Maximum zone-centre phonon frequency without LO shift, elastic constant C11, band gap and longitudinal speed of sound for crystals of three elements: calculated values

Below, the maximum zone-centre phonon frequency without LO shift, elastic constant C11, band gap and longitudinal speed of sound are listed for 12 crystals of three elements. These values were obtained from calculations with WC in SIESTA.

```
crystal      structure  max. phonon at Γ, no LO shift (cm⁻¹)  C11 (GPa)  band gap (eV)  longitudinal speed of sound (km/s)
Sn3Te2S          P-3m1                                   182       93.2           0.00                                3.91
TaFeSb    half-Heusler                                   278      359.2           0.84                                5.32
Mg3SO2           P-3m1                                   538      221.0           0.24                                8.40
Al2NiAg           R-3m                                   328      193.8           0.00                                5.49
B2SbAs            P3m1                                   662      253.9           0.66                                6.58
NbFeSb    half-Heusler                                   266      337.1           0.51                                5.82
HfCdN2        I4_1/amd                                   519      347.0           0.66                                5.46
HgPb2Te3         P-3m1                                   118       67.9           0.00                                2.77
Hg3PbTe4         P-43m                                   142       55.8           0.31                                2.77
ScAlO3             R-3                                   692      367.0           4.50                                9.28
Tl2BrCl           R-3m                                   132       35.5           2.03                                2.33
BaAu2Se2        I4/mmm                                   158       99.2           0.00                                3.12
```

Of all crystals listed, ScAlO3 has the highest longitudinal speed of sound, at 9.28 km/s, and Tl2BrCl the lowest, at 2.33 km/s. The maximum zone-centre phonon frequency without LO shift and the longitudinal speed of sound broadly rise together: the crystals with a higher maximum zone-centre phonon frequency without LO shift mostly have a higher longitudinal speed of sound.

Against this tendency, HfCdN2 has a higher maximum zone-centre phonon frequency without LO shift than NbFeSb (519 cm⁻¹ against 266 cm⁻¹) and still a lower longitudinal speed of sound (5.46 km/s against 5.82 km/s). Averaged over the 3 crystals that contain tellurium, the longitudinal speed of sound comes to 3.15 km/s. The other crystals give a mean of 5.76 km/s.